What follows is a table of elastic constant C44, Poisson's ratio and density for 15 crystals that contain nitrogen, computed with MACE at the MACE-MPA-0 level.

```
crystal,structure,C44 (GPa),Poisson's ratio,density (g/cm³)
Zn3N2,I4/mmm,20.80,0.387,6.218
Al2Ga3As2N3,R3m,25.94,0.348,4.910
ScN,zinc blende,57.00,0.369,3.324
ZrMoN2,P4/mmm,57.44,0.354,7.902
MgWN2,P6_3/mmc,59.11,0.271,9.769
Ti5SnN8,R-3m,63.11,0.335,4.933
Ta2WN3,P3,74.88,0.382,14.755
Zr4NbN5,I4/mmm,80.94,0.312,7.301
HfCr2WN4,P3m1,92.74,0.318,11.118
BePbN2,I-42d,95.09,0.304,8.446
ZrCrSiN3,P3m1,113.96,0.311,6.169
Sc5GaN6,P-3m1,121.02,0.220,4.690
Sc4GaN5,I4/m,149.07,0.225,4.773
Hf2SiN4,spinel,158.86,0.258,9.060
ZrHf2TiC2N2,P4/mmm,170.10,0.219,9.736
```

Across the table, crystals with a higher Poisson's ratio tend to have a lower elastic constant C44, although the trend is not strict. One departure from this trend is HfCr2WN4: its Poisson's ratio of 0.318 is higher than that of MgWN2 (0.271), yet its elastic constant C44, 92.74 GPa, is higher than the 59.11 GPa of MgWN2. The same kind of departure appears when Ta2WN3 is compared with Al2Ga3As2N3. The Poisson's ratio of Ta2WN3 is higher, at 0.382 versus 0.348, while its elastic constant C44 is higher, at 74.88 GPa versus 25.94 GPa. For the 3 crystals that contain hafnium, the mean elastic constant C44 comes to 140.57 GPa, against 76.53 GPa for the other entries. Among the crystals listed, the highest elastic constant C44 belongs to ZrHf2TiC2N2 (170.10 GPa) and the lowest elastic constant C44 to Zn3N2 (20.80 GPa).